Volume per atom and density of crystals of space group P-6m2 that contain boron

We calculate the volume per atom and density of 14 crystals of space group P-6m2 that contain boron with PBE, running VASP 6.6.1, and collect the results in this table. The mean atomic mass column needs only the formula of each crystal, not a calculation.

```
crystal    volume per atom (Å³)  mean atomic mass (u)  density (g/cm³)
LiB2                        7.8                  9.52              2.0
AlIn2B2As                  30.3                 58.86              3.2
SiBN                       10.4                 17.63              2.8
Mg2B3                      12.3                 16.21              2.2
BeB                         7.1                  9.91              2.3
Li2B3                      12.6                  9.26              1.2
B5N                         7.6                 11.34              2.5
PdB4                        9.2                 29.93              5.4
TlBTe2                     31.1                117.60              6.3
NaB4                       17.4                 13.25              1.3
Zr2B3                      13.2                 42.98              5.4
LiSi2B3                    12.4                 15.92              2.1
B2C                         6.6                 11.21              2.8
Al2B2As                    14.2                 30.10              3.5
```

A higher mean atomic mass generally goes with a larger volume per atom in this table. The tendency does not hold for B5N and Li2B3. Although B5N has a higher mean atomic mass (11.34 u, against 9.26 u for Li2B3), its volume per atom of 7.6 Å³ is smaller than the 12.6 Å³ of Li2B3.